This report covers 7 crystals of four elements. Their estimated Vickers hardness and density were obtained from SevenNet-0 calculations carried out with SevenNet.

```
crystal,structure,estimated Vickers hardness (GPa),density (g/cm³)
Al6SbAs4P,Cm,4.50,3.547
GaIn5As5P,Cm,3.00,5.192
Al3GaAs2P2,Pm,5.24,3.392
AlIn3BP5,Cm,3.93,4.141
Al2GaInSb4,I-42m,2.20,4.748
AlGaIn3P5,Imm2,4.34,4.120
AlGa7SbP7,Cm,4.42,4.079
```

There is a tendency in the table: a higher density mostly comes with a lower estimated Vickers hardness. The tendency does not hold for GaIn5As5P and Al2GaInSb4. The density of GaIn5As5P is higher, 5.192 g/cm³ compared with 4.748 g/cm³, but its estimated Vickers hardness, 3.00 GPa, is higher than that of Al2GaInSb4, 2.20 GPa. The 4 crystals that contain indium have a mean estimated Vickers hardness of 3.37 GPa, the others one of 4.72 GPa.